Here are 9 films that contain silicon. The surface energy and mean nearest-neighbour distance in each row come from PET-MAD-S 1.6 calculations run in UPET.

```
crystal          crystal structure   film  surface energy (J/m²)  mean nearest-neighbour distance (Å)
TiCoSi(010)                   Pnma  5.5 Å                  2.742                               2.3532
SrHfRu4Si4(010)               C2/m  6.2 Å                  2.178                               2.4742
ZrTiSi4(001)                  P2/c  8.5 Å                  2.099                               2.5036
TiSi2(001)                    Cmcm  7.2 Å                  1.864                               2.4623
Pd2Si(10-10)                 P-62m  5.6 Å                  1.646                               2.3898
PdSi(001)                     Pnma  9.3 Å                  1.601                               2.4215
CaSi(001)                     Cmcm  3.9 Å                  0.918                               2.6667
Mg6SiGeSn(100)                Imm2  6.9 Å                  0.874                               2.7298
Sr2Ca2SiGe(100)             Pmn2_1  9.8 Å                  0.810                               3.0007
```

The mean nearest-neighbour distance ranges from 2.3532 Å for TiCoSi(010) up to 3.0007 Å for Sr2Ca2SiGe(100). Crystals with a higher surface energy mostly have a smaller mean nearest-neighbour distance. Compare SrHfRu4Si4(010) and Pd2Si(10-10). The surface energy of SrHfRu4Si4(010) is higher, 2.178 J/m² against 1.646 J/m², but its mean nearest-neighbour distance is larger: 2.4742 Å against 2.3898 Å.